Here we look at 13 crystals of space group P-3m1. Their Poisson's ratio, minimum optical phonon frequency and formation energy were calculated with MACE-MPA-0 in MACE and are given in the table.

```
crystal,Poisson's ratio,min. optical phonon at Γ (cm⁻¹),formation energy (eV/atom)
Ba3HfTi2O9,0.25,-152.4,-3.32
YGa2N3,0.39,-148.0,-0.49
VMoTe2,0.31,-83.8,0.06
Ba2Sr7,0.33,31.4,0.01
Ni4Ag2Au3Sn3,0.43,32.1,-0.05
In3Ag2,0.44,47.7,0.00
HgPt2S3,0.42,50.2,-0.35
Y2PTe2Se,0.32,57.9,-0.84
Li6NCl3,0.22,70.6,-1.31
In2Ni3Au,0.38,79.5,-0.11
Zr4Nb2CN5,0.27,82.5,-1.35
BaNa2S2,0.24,103.2,-1.48
ScAl3O6,0.28,138.7,-3.22
```

Of the crystals in the table, In3Ag2 has the highest Poisson's ratio, at 0.44, and Li6NCl3 has the lowest Poisson's ratio, at 0.22. Crystals with a higher Poisson's ratio mostly have a higher formation energy as well. The tendency does not hold everywhere. Compare HgPt2S3 and VMoTe2: the Poisson's ratio is 0.42 for HgPt2S3 and 0.31 for VMoTe2, while the formation energy is −0.35 eV/atom for HgPt2S3 and 0.06 eV/atom for VMoTe2, so the formation energy of HgPt2S3 is lower. Taking only the 3 crystals that contain barium, we get a mean Poisson's ratio of 0.27. The other crystals give 0.35. A short word on reading the phonon frequencies below: where a value is negative, the frequency is in fact imaginary, which means the structure is unstable in this form.